### Density and volume per atom for a set of crystals that contain silicon

The entries in the table are the density and volume per atom of 11 crystals that contain silicon, computed with PW91 in SIESTA 5.4.2. The mean atomic mass in the table is not a result of the calculations but follows directly from the chemical formula.

| crystal | structure | density (g/cm³) | mean atomic mass (u) | volume per atom (Å³) |
|---|---|---|---|---|
| Ti3TaSi4 | Fmmm | 6.0 | 54.61 | 15.14 |
| Si2SnC5 | P3m1 | 4.3 | 29.37 | 11.31 |
| TiSi3O8 | C222 | 3.7 | 21.68 | 9.60 |
| TiSiO4 | I-4m2 | 3.7 | 23.32 | 10.36 |
| Ta3Si | Pm-3n | 14.0 | 142.73 | 16.88 |
| Si2SnPb5 | P3m1 | 6.8 | 151.36 | 36.85 |
| SiO2 | Fd-3m | 1.9 | 20.03 | 17.63 |
| SnSiO4 | Cmmm | 5.6 | 35.13 | 10.42 |
| Ti3SiO8 | C222 | 3.8 | 24.97 | 10.97 |
| TiSi | Cmmm | 4.3 | 37.98 | 14.77 |
| SiO2 | I4_1/amd | 3.7 | 20.03 | 8.91 |

As a rule, though not always, a crystal with a higher density also has a higher mean atomic mass. An exception is found in Ta3Si and Si2SnPb5, where the crystal with the higher density, Ta3Si (14.0 g/cm³ against 6.8 g/cm³), has the lower mean atomic mass, 142.73 u against 151.36 u. The volume per atom of Si2SnPb5 is 36.85 Å³, while that of Ta3Si is 16.88 Å³. This difference is why Si2SnPb5 ends up less dense than Ta3Si, despite its heavier atoms, since density is the mean atomic mass divided by the volume per atom. If we separate the 6 crystals that contain oxygen from the others, their mean density is 3.7 g/cm³ against 7.1 g/cm³. Of the crystals listed, Ta3Si has the highest density, 14.0 g/cm³, and SiO2 (Fd-3m) the lowest, 1.9 g/cm³.